Each row holds one of 7 crystals of three elements. The columns give the effective hole mass, effective electron mass, minimum direct gap and Grüneisen parameter, calculated with r2SCAN in VASP 6.6.1.

| crystal | structure | hole mass (mₑ) | electron mass (mₑ) | minimum direct gap (eV) | Grüneisen parameter at 300 K |
|---|---|---|---|---|---|
| Sc2InN3 | P-3m1 | 0.415 | 0.54 | 2.49 | 1.848 |
| AlGa3O6 | R3 | 1.464 | 0.30 | 4.32 | 1.401 |
| PtSnO4 | P2/m | 1.626 | 0.62 | 0.49 | 1.363 |
| Si3SnO8 | Cmmm | 1.368 | 0.37 | 4.30 | 1.347 |
| Al3GaO6 | R3 | 1.791 | 0.40 | 5.82 | 1.347 |
| AlIn4As5 | I-4m2 | 0.086 | 0.04 | 0.48 | 0.582 |
| AlIn4P5 | I-4m2 | 0.222 | 0.12 | 1.45 | 0.567 |

The largest value of the Grüneisen parameter is 1.848, for Sc2InN3. The smallest is 0.567, for AlIn4P5. A larger effective electron mass tends to go with a larger Grüneisen parameter. The rule does not hold for every pair. Al3GaO6 and AlGa3O6 go against this tendency. Al3GaO6 has the larger effective electron mass of the two (0.40 mₑ against 0.30 mₑ). Yet its Grüneisen parameter is smaller (1.347 against 1.401). For the 4 crystals that contain aluminium, the Grüneisen parameter averages 0.974. For all others it averages 1.519.